**Crystals that contain hafnium: formation energy and volume per atom from calculations**

For 14 crystals that contain hafnium we calculated the formation energy and volume per atom with SevenNet-l3i5+D3(BJ) in SevenNet, and the table collects the results.

```
crystal           structure  formation energy (eV/atom)  volume per atom (Å³)
Zr3HfSe8              P-4m2                       -1.11                23.607
ZrHfSn2Se2S6           P3m1                       -1.01                22.946
HfSeS                   R3m                       -1.39                22.797
ZrHfS4                 P2/m                       -1.66                21.851
HfRhSb         half-Heusler                       -0.95                20.346
ZrHf3N4Cl4               Cm                       -1.99                16.955
HfPdSi                 Pnma                       -1.02                15.800
Y2HfTiO7                 Cm                       -3.44                15.572
Hf2In2O7               C2/m                       -2.56                15.275
BaSr2Hf4PbO12        P4/mmm                       -3.25                14.176
HfO2              CdI2 type                       -3.35                13.780
HfTiPb2O6              P4mm                       -2.50                13.528
HfTiPb2O6             Fm-3m                       -2.48                13.141
Hf2SiSnO8               P-1                       -2.82                11.217
```

- If you scan the volume per atom column, the top value belongs to Zr3HfSe8 with 23.607 Å³ and the bottom value to Hf2SiSnO8 with 11.217 Å³.
- As a rough pattern, crystals with a higher formation energy also tend to have a larger volume per atom, though not every pair follows it.
- HfTiPb2O6 (Fm-3m) and Y2HfTiO7 go against the trend. HfTiPb2O6 (Fm-3m) has the higher formation energy of the two (-2.48 eV/atom versus -3.44 eV/atom), but its volume per atom of 13.141 Å³ is smaller than the 15.572 Å³ we get for Y2HfTiO7.
- A quick split helps here: the 3 crystals that contain selenium come to 23.117 Å³ in mean volume per atom, the others to 15.604 Å³.

Calculations like these do not tell us whether all of these crystals can be made, and some exist only on paper.